### Calculated mean nearest-neighbour distance and density of crystals that contain bismuth

For 10 crystals that contain bismuth, the mean nearest-neighbour distance and density were calculated with PBE using VASP, and the results are given in the table. It should be kept in mind that the mean atomic mass follows from the formula and is not a calculated result.

| crystal | structure | mean nearest-neighbour distance (Å) | density (g/cm³) | mean atomic mass (u) |
|---|---|---|---|---|
| Sr2AlBiO6 | Fm-3m | 2.13 | 6.47 | 51 |
| KNb2BiO6 | P4/mmm | 2.19 | 6.59 | 53 |
| Na2Sr6BiSbO12 | R-3 | 2.23 | 5.35 | 50 |
| Ba2Au3Bi3O8 | R32 | 2.34 | 9.67 | 101 |
| ZnSiBiP | R3m | 2.46 | 5.50 | 83 |
| AlNi6Bi | Pmm2 | 2.53 | 9.59 | 74 |
| Pd5SnBi | R3m | 2.69 | 10.97 | 123 |
| AlGaBi2 | P3m1 | 2.79 | 6.40 | 129 |
| K8Ag2Au2BiSb3 | Cm | 3.16 | 4.38 | 94 |
| CsLaBi | I4/mmm | 3.63 | 5.62 | 160 |

- The mean nearest-neighbour distance is largest for CsLaBi (3.63 Å) and smallest for Sr2AlBiO6 (2.13 Å).
- In most cases, the mean atomic mass is higher where the mean nearest-neighbour distance is larger.
- An exception to this tendency is provided by AlNi6Bi and Ba2Au3Bi3O8: AlNi6Bi has the larger mean nearest-neighbour distance of the two (2.53 Å against 2.34 Å), yet its mean atomic mass (74 u) is lower than that of Ba2Au3Bi3O8 (101 u).